Calculations with PBE in GPAW supply the density and volume per atom of 17 crystals that contain aluminium, which the following table sets side by side. We take the mean atomic mass straight from each formula rather than from the calculations.

| crystal | structure | mean atomic mass (u) | density (g/cm³) | volume per atom (Å³) |
|---|---|---|---|---|
| BaCaAl2Ga6 | C222 | 65 | 4.89 | 22.1 |
| Al2NiCu | P3m1 | 44 | 5.38 | 13.6 |
| Hf4AlInC2 | P-6m2 | 110 | 10.55 | 17.3 |
| AlP | R-3m | 29 | 2.23 | 21.5 |
| AlInBiAs | R3m | 106 | 5.66 | 31.2 |
| AlGa2N3 | P3m1 | 35 | 4.94 | 11.7 |
| AlF3 | R-3c | 21 | 3.01 | 11.4 |
| HfMn4Al8 | I4/mmm | 47 | 5.54 | 14.2 |
| AlCu7Ag8 | P3m1 | 83 | 9.03 | 15.3 |
| Al2InBN4 | P3m1 | 29 | 4.54 | 10.8 |
| Ti3Al | P6_3/mmc | 43 | 4.25 | 16.7 |
| Al2Ge | CdI2 type | 42 | 4.03 | 17.4 |
| AlCuO2 | R3m | 31 | 4.39 | 11.6 |
| Al2InBSb4 | P3m1 | 83 | 4.86 | 28.5 |
| MgAl | Fd-3m | 26 | 2.19 | 19.5 |
| Ba2TaAlO6 | Fm-3m | 58 | 7.36 | 13.1 |
| Sc4AlInN6 | C2 | 34 | 4.99 | 11.2 |

The highest density belongs to Hf4AlInC2 (10.55 g/cm³) and the lowest to MgAl (2.19 g/cm³). Crystals with a higher mean atomic mass mostly have a higher density as well.

With a mean atomic mass of 83 u, Al2InBSb4 outranks Al2NiCu at 44 u. Its density, however, comes out lower: 4.86 g/cm³ for Al2InBSb4 against 5.38 g/cm³ for Al2NiCu. Al2InBSb4 has the heavier atoms, yet it is the less dense of the two. The reason is that its atoms take up more room, with a volume per atom of 28.5 Å³ against 13.6 Å³ for Al2NiCu, and density is mean atomic mass divided by volume per atom. Ti3Al likewise defies the tendency when set against Sc4AlInN6. Its mean atomic mass reaches 43 u, while Sc4AlInN6 stops at 34 u. Yet the density of Ti3Al, 4.25 g/cm³, is lower than that of Sc4AlInN6, 4.99 g/cm³. Extra space outweighs the extra mass. Each atom of Ti3Al takes up 16.7 Å³, each atom of Sc4AlInN6 only 11.2 Å³, so Ti3Al ends up less dense despite its heavier atoms, because density is mean atomic mass over volume per atom.